Band gap and formation energy of crystals that contain germanium

We calculated the band gap and formation energy of 7 crystals that contain germanium with LDA, using Quantum ESPRESSO 7.5. The table collects the results. Mean atomic mass comes straight from the formula, not from the calculations.

| crystal | structure | band gap (eV) | mean atomic mass (u) | formation energy (eV/atom) |
|---|---|---|---|---|
| Si5GeC4 | R3m | 0.00 | 26.11 | -0.025 |
| NaGe3P3 | Pmc2_1 | 0.90 | 47.69 | -0.166 |
| Ni2SiGe3 | Pn-3m | 0.00 | 60.56 | -0.263 |
| NiPtGe2 | Pmn2_1 | 0.00 | 99.76 | -0.425 |
| MgGeN2 | P3m1 | 0.38 | 31.24 | -0.671 |
| Si2GeN4 | R3m | 2.55 | 26.40 | -1.044 |
| GeO2 | P6_222 | 3.34 | 34.88 | -1.810 |

Crystals with a larger band gap mostly have a lower formation energy. NaGe3P3 and NiPtGe2 go against this. NaGe3P3 has the larger band gap, 0.90 eV to 0.00 eV, while its formation energy of -0.166 eV/atom is higher than the -0.425 eV/atom of NiPtGe2.